Point defects in crystals that contain germanium: maximum shift of a host atom and maximum gap near the Fermi level

Below are optB88-vdW results for 6 point defects in crystals that contain germanium. The calculations were run in CP2K and give the maximum shift of a host atom and maximum gap near the Fermi level of each crystal.

```
crystal      crystal structure                                             defect  max. shift of a host atom (Å)  max. gap near the Fermi level (eV)
GeSn2Te2Se                P3m1                   O interstitial, cell of 25 atoms                           1.08                                0.31
GeSb2Te2Se2                R3m        Sb vacancy (next to 6 Se), cell of 27 atoms                           0.45                                0.33
Si3Ge3N8                    P3                  Li interstitial, cell of 29 atoms                           0.20                                2.88
Si3Ge4Sn                  Pmm2                Si-on-Sn antisite, cell of 32 atoms                           0.18                                0.34
GeBi2Te4                  R-3m  Bi-on-Te antisite (3-fold site), cell of 28 atoms                           0.14                                0.50
GeSnSe2                 Pmc2_1                Ge-on-Sn antisite, cell of 32 atoms                           0.12                                0.82
```

Of all crystals listed, the O interstitial in GeSn2Te2Se has the largest maximum shift of a host atom (1.08 Å). The Ge-on-Sn antisite in GeSnSe2 has the smallest maximum shift of a host atom (0.12 Å). Maximum gap near the Fermi level and maximum shift of a host atom tend to move in opposite directions. Where the maximum gap near the Fermi level is larger, the maximum shift of a host atom is usually smaller.

An example against the trend is the Li interstitial in Si3Ge3N8. Its maximum gap near the Fermi level of 2.88 eV exceeds the 0.50 eV of the Bi-on-Te antisite in GeBi2Te4. Its maximum shift of a host atom of 0.20 Å is nonetheless larger than that of the Bi-on-Te antisite in GeBi2Te4, which is 0.14 Å. Averaged over the 3 crystals that contain tellurium, the maximum shift of a host atom is 0.56 Å. Averaged over the rest, it is 0.17 Å.